This table gives calculated values of the density of states near the Fermi level and maximum atomic spin moment for 11 crystals of the CsCl type. The calculations used AM05 as implemented in SIESTA 5.4.2. Mean atomic masses are given for reference. They follow from the chemical formulas and are not results of the calculations.

| crystal | DOS within 0.2 eV of the Fermi level (states/eV per atom) | max. spin moment of an atom (μB) | mean atomic mass (u) |
|---|---|---|---|
| CoNi | 1.9 | 1.6 | 58.8 |
| CoMo | 1.8 | 1.4 | 77.4 |
| TiCu | 1.7 | 0.2 | 55.7 |
| TiAu | 1.7 | 0.0 | 122.4 |
| FeNi | 1.6 | 2.7 | 57.3 |
| FePd | 1.5 | 3.0 | 81.1 |
| FePt | 1.5 | 3.0 | 125.5 |
| TiCo | 1.4 | 0.0 | 53.4 |
| VFe | 1.3 | 0.9 | 53.4 |
| CoSi | 0.9 | 0.4 | 43.5 |
| MgMn | 0.8 | 3.4 | 39.6 |

The 3 crystals that contain titanium have a mean maximum atomic spin moment of 0.1 μB, compared with 2.0 μB for the others. Knowing the density of states near the Fermi level of a crystal in this table says little about its maximum atomic spin moment.